# Point defects in crystals that contain germanium: calculated gap between filled and empty levels and outward shift of the neighbours

We compute the gap between filled and empty levels and outward shift of the neighbours of 12 point defects in crystals that contain germanium with r2SCAN, using VASP, and collect the results in the table below.

```
crystal    crystal structure                                                defect  gap between filled and empty levels (eV)  mean outward shift of neighbours (Å)
SiGeSn2O8                 C2                   Si-on-Sn antisite, cell of 24 atoms                                     3.600                                 −0.32
Si4GeSnN8                 Pm     Ge-on-Si antisite (site 1 of 4), cell of 28 atoms                                     3.255                                  0.08
HfGeO4                I4_1/a                   Ge-on-Hf antisite, cell of 24 atoms                                     2.568                                 −0.04
Si4Ge3Sn                Pmm2                   Ge-on-Sn antisite, cell of 32 atoms                                     0.677                                 −0.13
Si5Ge                     Cm    Ge-on-Si antisite (site 5 of 10), cell of 36 atoms                                     0.608                                  0.03
SiGe                   I-4m2           Ge vacancy (next to 4 Ge), cell of 29 atoms                                     0.000                                 −0.33
SiGe2                 Pmn2_1            Si vacancy (site 1 of 2), cell of 23 atoms                                     0.000                                 −0.20
Si9Ge                    I-4            Si vacancy (site 2 of 3), cell of 39 atoms                                     0.000                                 −0.28
Si2Ge2SnC               P3m1    Sn-on-Ge antisite (next to 4 Si), cell of 24 atoms                                     0.000                                  0.11
Si3Ge5                  Pmm2  Ge vacancy (next to 1 Ge and 3 Si), cell of 31 atoms                                     0.000                                 −0.18
Si5Ge3                  Amm2           Si vacancy (next to 4 Ge), cell of 31 atoms                                     0.000                                 −0.17
Ge3N4                   P31c             N vacancy (site 2 of 4), cell of 27 atoms                                     0.000                                 −0.09
```

Of all entries, the Sn-on-Ge antisite in Si2Ge2SnC shows the largest outward shift of the neighbours, at 0.11 Å, while the Ge vacancy in SiGe shows the smallest outward shift of the neighbours, at −0.33 Å. The gap between filled and empty levels and the outward shift of the neighbours show no clear relation in this table.